**Crystals of space group R-3m: band gap, density and maximum zone-centre phonon frequency without LO shift**

Each row is one of 10 crystals of space group R-3m. The columns give the band gap, density and maximum zone-centre phonon frequency without LO shift. These are calculated values (PW91, SIESTA 5.4.2).

| crystal | band gap (eV) | density (g/cm³) | max. phonon at Γ, no LO shift (cm⁻¹) |
|---|---|---|---|
| HfAlC2 | 0.0 | 8.335 | 654.37 |
| InCuO2 | 0.2 | 6.053 | 629.42 |
| YAlN2 | 0.7 | 5.125 | 611.83 |
| YGaN2 | 1.6 | 6.284 | 571.84 |
| ScInN2 | 1.8 | 6.299 | 564.03 |
| LiRhO2 | 1.3 | 6.028 | 484.54 |
| Li5Zr2 | 0.0 | 2.606 | 414.29 |
| AlCu | 0.0 | 5.499 | 324.41 |
| LiBiTe2 | 1.1 | 6.528 | 211.03 |
| In2AsP | 0.0 | 6.043 | 193.27 |

The maximum zone-centre phonon frequency without LO shift spans from 193.27 cm⁻¹ for In2AsP to 654.37 cm⁻¹ for HfAlC2. Plot density against maximum zone-centre phonon frequency without LO shift for these crystals. The points show no clear pattern. The mean maximum zone-centre phonon frequency without LO shift is 582.57 cm⁻¹ for the 3 crystals that contain nitrogen. It is 415.90 cm⁻¹ for the remaining crystals.

PW91 tends to give band gaps that are too small compared with measurements. Expect PW91 volumes to be slightly too large and PW91 densities slightly too low.